**Computed minimum optical phonon frequency, lattice parameter c and maximum zone-centre phonon frequency without LO shift for crystals of space group Cmc2_1 that contain nitrogen**

For 6 crystals of space group Cmc2_1 that contain nitrogen, we calculated the minimum optical phonon frequency, lattice parameter c and maximum zone-centre phonon frequency without LO shift with PET-OMAD-S in UPET, and the results are collected in the table below. The mean atomic mass is not a calculated quantity but follows directly from the chemical formula.

| crystal | min. optical phonon at Γ (cm⁻¹) | c (Å) | max. phonon at Γ, no LO shift (cm⁻¹) | mean atomic mass (u) |
|---|---|---|---|---|
| Al3PN2 | 167.9 | 5.33 | 668.9 | 23.32 |
| Si2N2O | 179.7 | 4.87 | 1055.5 | 20.04 |
| Sc2AlN3 | 216.0 | 4.44 | 696.7 | 26.49 |
| WMo2N3 | 116.7 | 5.70 | 628.7 | 69.63 |
| InB2N3 | 94.2 | 4.42 | 1032.3 | 29.74 |
| Al3P2N | 108.2 | 5.81 | 624.6 | 26.15 |

Of all entries, Si2N2O has the highest maximum zone-centre phonon frequency without LO shift (1055.5 cm⁻¹) and Al3P2N the lowest (624.6 cm⁻¹). With few exceptions, the lattice parameter c is smaller where the maximum zone-centre phonon frequency without LO shift is higher.

For Si2N2O and Sc2AlN3, the trend does not hold: the maximum zone-centre phonon frequency without LO shift is 1055.5 cm⁻¹ for Si2N2O and 696.7 cm⁻¹ for Sc2AlN3, whereas the lattice parameter c is 4.87 Å and 4.44 Å, respectively, so the lattice parameter c of Si2N2O is larger. The 3 crystals that contain aluminium have a mean maximum zone-centre phonon frequency without LO shift of 663.4 cm⁻¹, compared with 905.5 cm⁻¹ for the rest.